# Effective electron mass, effective hole mass and minimum direct gap of crystals of space group P3m1 from calculation

We calculated the effective electron mass, effective hole mass and minimum direct gap of 15 crystals of space group P3m1 with r2SCAN+rVV10, using VASP 6.6.1, and collect the results in the table below. Structural relaxation had been carried out separately with PBEsol before the properties were computed.

```
crystal    electron mass (mₑ)  hole mass (mₑ)  minimum direct gap (eV)
AlGa5Sb6                 0.07             0.1                     0.45
AlGa5As6                 0.08             0.2                     1.03
In4AsP3                  0.06             0.2                     0.78
AlIn2AsP2                0.10             0.2                     1.51
GaInP2                   0.12             0.2                     1.05
AlGa2AsP2                0.37             0.3                     1.94
Cd4TeSeS2                0.11             0.3                     0.32
AlGa5P6                  0.32             0.3                     1.82
YScN2                    0.20             0.4                     0.99
ScInN2                   0.60             0.4                     2.15
AlGa5N6                  0.21             0.5                     2.55
GaInB2N4                 0.34             0.6                     0.83
ScGaN2                   0.47             0.7                     1.94
Al5GaN6                  0.31             0.8                     3.98
LaScO3                   0.99             2.0                     4.22
```

With a minimum direct gap of 4.22 eV, LaScO3 stands at the upper end of the range, while Cd4TeSeS2, at 0.32 eV, marks the lower end. A larger minimum direct gap is, for most of the crystals, accompanied by a larger effective electron mass. For AlIn2AsP2 and GaInB2N4 the trend is reversed: AlIn2AsP2 has the larger minimum direct gap of the two (1.51 eV against 0.83 eV), while its effective electron mass is smaller (0.10 mₑ against 0.34 mₑ). Along the series AlGa5N6 2.55 eV, AlGa5P6 1.82 eV, AlGa5As6 1.03 eV, AlGa5Sb6 0.45 eV, in which a single element is replaced by the next member down its group, the minimum direct gap decreases at every step.